# Hydrogen interstitials: defect formation energy and maximum shift of a host atom

The defect formation energy and maximum shift of a host atom of 10 hydrogen interstitials were calculated with MACE-MPA-0+D3(BJ) in MACE 0.3.16 and are tabulated below.

<table>
<tr><th>crystal</th><th>crystal structure</th><th>defect</th><th>defect formation energy (eV)</th><th>max. shift of a host atom (Å)</th></tr>
<tr><td>Sb2SeSI2</td><td>Pmn2_1</td><td>H interstitial, cell of 25 atoms</td><td>0.3</td><td>0.3</td></tr>
<tr><td>TaAlO4</td><td>Pbcn</td><td>H interstitial, cell of 49 atoms</td><td>-1.2</td><td>0.2</td></tr>
<tr><td>SnO2</td><td>P4_2/mnm</td><td>H interstitial, cell of 25 atoms</td><td>0.0</td><td>0.4</td></tr>
<tr><td>Ga2AsP</td><td>P-4m2</td><td>H interstitial, +1% biaxial strain in the (001) plane, cell of 33 atoms</td><td>0.9</td><td>0.7</td></tr>
<tr><td>CsBr</td><td>I4/mmm</td><td>H interstitial, −1.5% biaxial strain in the (001) plane, cell of 33 atoms</td><td>1.5</td><td>0.3</td></tr>
<tr><td>SiC</td><td>P6_3mc</td><td>H interstitial, +1.2% biaxial strain in the (0001) plane, cell of 33 atoms</td><td>1.7</td><td>0.1</td></tr>
<tr><td>BaSb2O6</td><td>P-31m</td><td>H interstitial, cell of 28 atoms</td><td>-0.1</td><td>0.3</td></tr>
<tr><td>Ga4TeSeS2</td><td>P3m1</td><td>H interstitial, cell of 33 atoms</td><td>0.8</td><td>0.3</td></tr>
<tr><td>ZrHf3O8</td><td>P1</td><td>H interstitial, cell of 37 atoms</td><td>0.1</td><td>0.3</td></tr>
<tr><td>SiGeSn2O8</td><td>Cmmm</td><td>H interstitial, cell of 25 atoms</td><td>0.1</td><td>0.3</td></tr>
</table>

The table shows no clear relation between defect formation energy and maximum shift of a host atom. The H interstitial in SiC has the highest defect formation energy in the table, at 1.7 eV, and the H interstitial in TaAlO4 the lowest, at -1.2 eV. Averaged over the 5 crystals that contain oxygen, the defect formation energy is -0.2 eV, compared with 1.0 eV for the rest.

Defect energies are for neutral defects, with atoms exchanged with the pure elements.